The following table presents the minimum direct gap and elastic constant C11 of 7 crystals of four elements, as calculated with r2SCAN using VASP.

```json
[
  {"crystal": "NbAlPb2O6 (Fm-3m)", "minimum direct gap (eV)": 3.2, "C11 (GPa)": 295},
  {"crystal": "KLaSn2O6 (P4/mmm)", "minimum direct gap (eV)": 2.8, "C11 (GPa)": 311},
  {"crystal": "HfTiPb2O6 (Fm-3m)", "minimum direct gap (eV)": 3.0, "C11 (GPa)": 345},
  {"crystal": "Mg2AlCuSe4 (I-42m)", "minimum direct gap (eV)": 2.0, "C11 (GPa)": 76},
  {"crystal": "AlCdPS (R3m)", "minimum direct gap (eV)": 2.3, "C11 (GPa)": 123},
  {"crystal": "Al4GaAs3N2 (I-4m2)", "minimum direct gap (eV)": 1.4, "C11 (GPa)": 200},
  {"crystal": "AlInSbP (R3m)", "minimum direct gap (eV)": 0.5, "C11 (GPa)": 111}
]
```

Among the crystals in the table, HfTiPb2O6 has the highest elastic constant C11, at 345 GPa, and Mg2AlCuSe4 has the lowest elastic constant C11, at 76 GPa. As a rule, though with some deviations, the crystals whose minimum direct gap is larger are also those whose elastic constant C11 is higher. NbAlPb2O6 and KLaSn2O6 do not follow the tendency. The minimum direct gap is 3.2 eV for NbAlPb2O6 and 2.8 eV for KLaSn2O6, so larger for NbAlPb2O6, while the elastic constant C11 of NbAlPb2O6 (295 GPa) is lower than that of KLaSn2O6 (311 GPa). Taken as a group, the 3 crystals that contain oxygen reach a mean elastic constant C11 of 317 GPa. The mean for the rest of the table is 128 GPa.